The ionisation energy and mean nearest-neighbour distance of 14 films with (11-20) faces that contain phosphorus were calculated with PBE. The program was GPAW. The results are in the table.

```json
[
  {"crystal": "Al5B5As8P2(11-20)", "crystal structure": "–", "film": "9 Å, P at the surface", "ionisation energy (eV)": 4.976, "mean nearest-neighbour distance (Å)": 2.144},
  {"crystal": "CuSi2P3(11-20)", "crystal structure": "P3m1", "film": "3.7 Å", "ionisation energy (eV)": 5.362, "mean nearest-neighbour distance (Å)": 2.192},
  {"crystal": "GaAlP2(11-20)", "crystal structure": "P3m1", "film": "5.8 Å", "ionisation energy (eV)": 5.738, "mean nearest-neighbour distance (Å)": 2.356},
  {"crystal": "Al3InP4(11-20)", "crystal structure": "P3m1", "film": "7.9 Å", "ionisation energy (eV)": 5.673, "mean nearest-neighbour distance (Å)": 2.368},
  {"crystal": "Al3AsP2(11-20)", "crystal structure": "P3m1", "film": "9.9 Å", "ionisation energy (eV)": 5.547, "mean nearest-neighbour distance (Å)": 2.376},
  {"crystal": "Al2AsP(11-20)", "crystal structure": "P3m1", "film": "6.0 Å", "ionisation energy (eV)": 5.561, "mean nearest-neighbour distance (Å)": 2.378},
  {"crystal": "Ga3As2P(11-20)", "crystal structure": "P3m1", "film": "7.9 Å", "ionisation energy (eV)": 5.109, "mean nearest-neighbour distance (Å)": 2.428},
  {"crystal": "AlInAsP(11-20)", "crystal structure": "P3m1", "film": "10.3 Å", "ionisation energy (eV)": 5.221, "mean nearest-neighbour distance (Å)": 2.456},
  {"crystal": "In2AsP(11-20)", "crystal structure": "P3m1", "film": "4.3 Å", "ionisation energy (eV)": 5.433, "mean nearest-neighbour distance (Å)": 2.540},
  {"crystal": "MnCdPI(11-20)", "crystal structure": "P3m1", "film": "3.9 Å", "ionisation energy (eV)": 4.509, "mean nearest-neighbour distance (Å)": 2.582},
  {"crystal": "In4SbAsP2(11-20)", "crystal structure": "–", "film": "9 Å, As at the surface", "ionisation energy (eV)": 4.991, "mean nearest-neighbour distance (Å)": 2.627},
  {"crystal": "CaCd2P2(11-20)", "crystal structure": "P-3m1", "film": "8.6 Å", "ionisation energy (eV)": 4.351, "mean nearest-neighbour distance (Å)": 2.671},
  {"crystal": "K4ZnP2(11-20)", "crystal structure": "R-3m", "film": "14.1 Å", "ionisation energy (eV)": 2.775, "mean nearest-neighbour distance (Å)": 2.797},
  {"crystal": "Rb6AsP(11-20)", "crystal structure": "P-6m2", "film": "6.1 Å", "ionisation energy (eV)": 1.984, "mean nearest-neighbour distance (Å)": 3.464}
]
```

Crystals with a higher ionisation energy mostly have a smaller mean nearest-neighbour distance. Al2AsP(11-20) has a higher ionisation energy than Al5B5As8P2(11-20) (5.561 eV against 4.976 eV). Yet its mean nearest-neighbour distance is larger: 2.378 Å against 2.144 Å.